**Band gaps of crystals of space group P1 that contain carbon**

This table gives calculated values of the band gaps for 8 crystals of space group P1 that contain carbon. The calculations used PBE as implemented in SIESTA 5.4.2. Structural relaxation was done beforehand with PBEsol, a different method from that of the calculations themselves. Unlike the other columns, the mean atomic mass is not calculated but taken from the formula of each crystal.

| crystal | mean atomic mass (u) | band gap (eV) |
|---|---|---|
| Ta4Nb2CN2 | 105.5 | 0.0 |
| Ta4Nb2C2N | 105.3 | 0.0 |
| Si6Ge3Sn2C | 53.0 | 0.0 |
| Si6GeSn2C3 | 42.9 | 0.0 |
| LiMg2Ag3C4O12 | 28.1 | 1.9 |
| Li3Mg2AgC4O12 | 19.0 | 3.0 |
| B3P2C6N | 15.0 | 1.6 |
| B3PC6N2 | 13.6 | 1.8 |

There is a tendency for the band gap to be smaller where the mean atomic mass is higher. One counterexample is LiMg2Ag3C4O12, whose mean atomic mass of 28.1 u is higher than that of B3P2C6N (15.0 u), although its band gap, 1.9 eV, is larger than the 1.6 eV of B3P2C6N.